# The defect formation energy and maximum shift of a host atom of point defects in crystals that contain tungsten

Using the unnamed code with LDA, the defect formation energy and maximum shift of a host atom were calculated for 8 point defects in crystals that contain tungsten, and the table below gives the values.

| crystal | crystal structure | defect | defect formation energy (eV) | max. shift of a host atom (Å) |
|---|---|---|---|---|
| Ta2W2CN3 | Cmm2 | C vacancy, cell of 31 atoms | 2.95 | 0.043 |
| W3Mo5N8 | Pm | W-on-Mo antisite (site 2 of 5), cell of 32 atoms | 0.53 | 0.010 |
| WMoN2 | P3m1 | W vacancy (site 1 of 2), cell of 31 atoms | 0.74 | 0.179 |
| WSi2 | I4/mmm | C interstitial, cell of 28 atoms | 4.56 | 0.234 |
| Ti2NbWO8 | Pm | Ti vacancy (site 1 of 2), cell of 23 atoms | 5.97 | 0.252 |
| WMoSi4 | Cmmm | Si vacancy (next to 3 Mo, 5 Si and 2 W), cell of 47 atoms | 2.92 | 0.138 |
| NaInW2O8 | P2 | O vacancy (site 3 of 4), cell of 23 atoms | 4.42 | 0.720 |
| WB | I4_1/amd | W vacancy, cell of 31 atoms | 0.87 | 0.116 |

With 0.720 Å, the O vacancy in NaInW2O8 shows the largest maximum shift of a host atom of the set, whereas the W-on-Mo antisite in W3Mo5N8, at 0.010 Å, shows the smallest maximum shift of a host atom. In most cases, a crystal with a larger maximum shift of a host atom also has a higher defect formation energy. For the W vacancy in WMoN2 and the C vacancy in Ta2W2CN3 the tendency does not hold. With 0.179 Å, the maximum shift of a host atom of the W vacancy in WMoN2 is larger than the 0.043 Å of the C vacancy in Ta2W2CN3, yet its defect formation energy, 0.74 eV, is lower than 2.95 eV. The 3 crystals that contain nitrogen have a mean maximum shift of a host atom of 0.077 Å, the others one of 0.292 Å.